For 12 crystals that contain tungsten, the table lists densities of states near the Fermi level. These are calculated values, obtained with WC in FLEUR. For the geometries, I used structures that had been relaxed with r2SCAN beforehand. The mean atomic masses come straight from the chemical formulae rather than from the calculations.

```
crystal    structure  mean atomic mass (u)  DOS within 0.2 eV of the Fermi level (states/eV per atom)
ReW2            Fmmm                 184.6                                                        0.8
Ta4WMo5       P4/mmm                 138.7                                                        0.5
LiW             Pmma                  95.4                                                        0.7
ScHfW2Mo2       Imm2                 130.5                                                        0.7
TaW             P2/m                 182.4                                                        0.7
TiAlWC         P-3m1                  67.7                                                        0.3
W2C            P-31m                 126.6                                                        0.6
TiWN              Cm                  81.9                                                        0.4
Ni2W            Cmcm                 100.4                                                        0.5
TaW2Mo3       P4/mmm                 139.4                                                        0.5
TaRu3W4       P4/mmm                 152.4                                                        0.9
HfWN2          P-3m1                  97.6                                                        0.2
```

Of all the crystals here, TaRu3W4 has the highest density of states near the Fermi level (0.9 states/eV per atom) and HfWN2 the lowest (0.2 states/eV per atom). The table suggests that the mean atomic mass tends to be higher in crystals whose density of states near the Fermi level is higher, at least as a rule. LiW goes against this: its density of states near the Fermi level is higher than that of Ta4WMo5 (0.7 states/eV per atom against 0.5 states/eV per atom), yet its mean atomic mass is lower (95.4 u against 138.7 u).